# Table of volume per atom and formation energy for crystals that contain silver

The following table holds calculated volume per atom and formation energy for 10 crystals that contain silver. The calculations used PBEsol and were run in VASP 6.6.1. Unlike the other columns, the mean atomic mass is taken from the formula, not from the calculations.

| crystal | structure | mean atomic mass (u) | volume per atom (Å³) | formation energy (eV/atom) |
|---|---|---|---|---|
| AgAuPd2Sn2 | P3m1 | 126 | 17.6 | -0.27 |
| LaAg2 | P6/mmm | 118 | 23.3 | -0.27 |
| InAg9Sn2 | P-6m2 | 110 | 18.6 | 0.06 |
| NiAg2Sn | Pmmn | 98 | 16.1 | 0.00 |
| Cd2Ag4GeSnS8 | Pm | 69 | 23.0 | -0.35 |
| NbAg2BiO6 | R3 | 61 | 13.6 | -1.24 |
| Mg3Ag2P2S | P4/mmm | 48 | 17.6 | -0.51 |
| Ca4AgAuO6 | C2/m | 47 | 13.5 | -2.07 |
| VAgO3 | Fd-3m | 41 | 12.0 | -1.53 |
| K2FeAgF6 | Fm-3m | 36 | 15.6 | -2.20 |

With 0.06 eV/atom, InAg9Sn2 has the highest formation energy of all, while the formation energy of K2FeAgF6, -2.20 eV/atom, is the lowest in the table. Crystals with a higher formation energy tend to have a higher mean atomic mass as well, though not without exception. InAg9Sn2 and AgAuPd2Sn2 depart from this pattern. The formation energy is higher for InAg9Sn2 (0.06 eV/atom) than for AgAuPd2Sn2 (-0.27 eV/atom), yet the mean atomic mass of InAg9Sn2, at 110 u, is lower than the 126 u found for AgAuPd2Sn2. The 4 crystals that contain tin have a mean formation energy of -0.14 eV/atom, the others one of -1.30 eV/atom.